We calculated the Fermi velocities of 15 crystals of two elements with PBEsol+SOC. The runs were done in GPAW. The table below collects the results. Structural relaxation preceded these calculations and used PBE. The mean atomic mass follows from the composition. It is not an output of the calculations.

| crystal | structure | mean atomic mass (u) | mean Fermi velocity (×10⁵ m/s) |
|---|---|---|---|
| ZnAg | CsCl type | 86.62 | 13.9 |
| Al2Pt | antifluorite | 83.01 | 9.4 |
| InSe | rock salt | 96.90 | 8.2 |
| InS | rock salt | 73.44 | 7.5 |
| NbW | Cmmm | 138.37 | 7.2 |
| AgPt | WC type | 151.48 | 6.7 |
| TaMo | Cmmm | 138.45 | 6.6 |
| ScAu2 | I4/mmm | 146.30 | 5.5 |
| MgRh | CsCl type | 63.61 | 5.2 |
| ScAg2 | I4/mmm | 86.90 | 5.1 |
| ScCu2 | I4/mmm | 57.35 | 5.0 |
| TiMo | Cmmm | 71.91 | 4.4 |
| WC | zinc blende | 97.93 | 3.8 |
| GaPt3 | Cu3Au type | 163.74 | 3.2 |
| ScNb | WC type | 68.93 | 2.9 |

No systematic dependence of the mean atomic mass on the Fermi velocity appears in these data. Among these crystals, the Fermi velocity is highest for ZnAg (13.9 ×10⁵ m/s). It is lowest for ScNb (2.9 ×10⁵ m/s). Moving one element down its group gives ScCu2 5.0 ×10⁵ m/s, ScAg2 5.1 ×10⁵ m/s, ScAu2 5.5 ×10⁵ m/s. The Fermi velocity increases steadily.